The elastic constant C13, minimum optical phonon frequency and longitudinal speed of sound of crystals of space group I-42d

The table below lists the elastic constant C13, minimum optical phonon frequency and longitudinal speed of sound of 12 crystals of space group I-42d. All values were calculated with r2SCAN in VASP.

| crystal | C13 (GPa) | min. optical phonon at Γ (cm⁻¹) | longitudinal speed of sound (km/s) |
|---|---|---|---|
| Cd2GeO4 | 69.13 | 61 | 4.24 |
| SiTe2 | 16.56 | 47 | 2.69 |
| SiSe2 | 23.79 | 72 | 3.51 |
| BeSnAs2 | 44.79 | 84 | 5.02 |
| Cd2TeSe | 40.36 | 38 | 3.42 |
| CdGeAs2 | 48.69 | 47 | 4.32 |
| SiS2 | 29.67 | 125 | 5.12 |
| GaAuTe2 | 44.95 | 21 | 3.38 |
| InCuSe2 | 52.52 | 55 | 4.04 |
| Mg2TeS | 41.66 | 73 | 4.76 |
| CdSnAs2 | 44.92 | 45 | 4.02 |
| BeSnP2 | 51.57 | 106 | 6.21 |

Of all crystals in the table, SiS2 has the highest minimum optical phonon frequency, at 125 cm⁻¹. The lowest minimum optical phonon frequency belongs to GaAuTe2, at 21 cm⁻¹. On the whole, the crystals with the higher longitudinal speed of sound are also those with the higher minimum optical phonon frequency. One exception is CdGeAs2. Its longitudinal speed of sound of 4.32 km/s exceeds the 3.51 km/s of SiSe2, but its minimum optical phonon frequency (47 cm⁻¹) is lower than that of SiSe2 (72 cm⁻¹). The comparison of Cd2TeSe and SiTe2 likewise runs against the tendency. Cd2TeSe has a longitudinal speed of sound of 3.42 km/s, which is higher than the 2.69 km/s of SiTe2. Its minimum optical phonon frequency of 38 cm⁻¹ is nevertheless lower than the 47 cm⁻¹ of SiTe2.